Crystals that contain copper: density of states near the Fermi level and Fermi velocity

For 12 crystals that contain copper we compute the density of states near the Fermi level and Fermi velocity with PW91, using GPAW, and collect the results in the table below. All structures enter these calculations after a prior relaxation with PBEsol. The column of mean atomic masses follows from the formulas and owes nothing to the calculations.

| crystal | structure | DOS within 0.2 eV of the Fermi level (states/eV per atom) | mean Fermi velocity (×10⁵ m/s) | mean atomic mass (u) |
|---|---|---|---|---|
| Al2CoCu | P4/mmm | 0.42 | 5.022 | 44.11 |
| Ga2CoCu | Heusler | 0.51 | 5.788 | 65.48 |
| CaCuTeO | Pmmm | 0.41 | 4.080 | 61.81 |
| TiCuO2 | R-3m | 0.57 | 2.971 | 35.85 |
| TiAlCoCu | P4mm | 0.71 | 2.985 | 49.33 |
| AlCoCu2 | P4mm | 0.49 | 3.751 | 53.25 |
| Ti2CuAu | P4mm | 0.55 | 3.928 | 89.06 |
| HfCu | R-3m | 1.11 | 3.341 | 121.02 |
| MgCuBi | half-Heusler | 0.19 | 7.684 | 98.94 |
| HfCu | CsCl type | 1.43 | 2.637 | 121.02 |
| Cu2PF | R-3m | 0.32 | 5.809 | 44.27 |
| CrCuTeSe | P3m1 | 0.23 | 3.295 | 80.53 |

As a rule, though not without exception, the crystals with the higher Fermi velocity show the lower density of states near the Fermi level. One exception concerns Ga2CoCu and CrCuTeSe: Ga2CoCu has the higher Fermi velocity, 5.788 ×10⁵ m/s compared with 3.295 ×10⁵ m/s, but its density of states near the Fermi level, 0.51 states/eV per atom, is higher than the 0.23 states/eV per atom of CrCuTeSe.